## Calculated maximum zone-centre phonon frequencies without LO shift for crystals of two elements

Here are calculated values for 13 crystals of two elements, covering maximum zone-centre phonon frequencies without LO shift, obtained with PET-OMAD-S using UPET. The mean atomic mass in the table is not a calculated result but follows directly from the formula.

```
crystal    structure  mean atomic mass (u)  max. phonon at Γ, no LO shift (cm⁻¹)
In2Au      CdI2 type                   142                                148.23
CuSe        wurtzite                    71                                226.19
HgSe     zinc blende                   140                                124.86
CoN      zinc blende                    36                                622.31
Si3P4          I-43d                    30                                503.83
OsSi       CsCl type                   109                                256.55
TiS2        P4_2/mnm                    37                                397.68
Ba3Ge2      P4_32_12                   111                                192.01
ZrAl2           Fddd                    48                                348.27
Al5Ga2          C2/m                    39                                301.20
LuTe       rock salt                   151                                122.86
Si5Sn3          C2/c                    62                                464.01
WSe2        P4_2/mnm                   114                                302.91
```

On the whole, a higher mean atomic mass goes along with a lower maximum zone-centre phonon frequency without LO shift in this set. One pair that goes against the trend is WSe2 and CuSe. The mean atomic mass is 114 u for WSe2 and 71 u for CuSe, while the maximum zone-centre phonon frequency without LO shift is 302.91 cm⁻¹ and 226.19 cm⁻¹, so the maximum zone-centre phonon frequency without LO shift of WSe2 is higher despite its higher mean atomic mass. Of all the entries, CoN shows the highest maximum zone-centre phonon frequency without LO shift (622.31 cm⁻¹) and LuTe the lowest (122.86 cm⁻¹).